The density and mean nearest-neighbour distance of 8 crystals that contain nitrogen were determined by LDA calculations in Quantum ESPRESSO 7.5 and are presented below. The mean atomic mass is not a computed quantity but follows directly from the chemical formula.

<table>
<tr><th>crystal</th><th>structure</th><th>mean atomic mass (u)</th><th>density (g/cm³)</th><th>mean nearest-neighbour distance (Å)</th></tr>
<tr><td>TiWN2</td><td>Pmm2</td><td>64.93</td><td>11.3</td><td>2.122</td></tr>
<tr><td>Zr5CN4</td><td>R-3m</td><td>52.42</td><td>7.4</td><td>2.268</td></tr>
<tr><td>In5BN6</td><td>P31m</td><td>55.75</td><td>7.2</td><td>1.888</td></tr>
<tr><td>LaN</td><td>rock salt</td><td>76.46</td><td>7.1</td><td>2.610</td></tr>
<tr><td>VN</td><td>zinc blende</td><td>32.47</td><td>5.2</td><td>1.884</td></tr>
<tr><td>Al4AsN3</td><td>P-43m</td><td>28.11</td><td>3.7</td><td>1.996</td></tr>
<tr><td>V3Al3N8</td><td>P-6</td><td>24.70</td><td>3.4</td><td>1.765</td></tr>
<tr><td>B4As2PN</td><td>Pmm2</td><td>29.76</td><td>3.4</td><td>1.716</td></tr>
</table>

Crystals with a higher density tend to have a larger mean nearest-neighbour distance. This tendency is not without exceptions. Although TiWN2 has the higher density (11.3 g/cm³ against 7.1 g/cm³ for LaN), its mean nearest-neighbour distance of 2.122 Å is smaller than that of LaN, 2.610 Å. Among the crystals considered, LaN has the largest mean nearest-neighbour distance (2.610 Å), while B4As2PN has the smallest (1.716 Å). With LDA, calculated volumes generally fall below measured ones by a small margin, and the densities are accordingly somewhat high.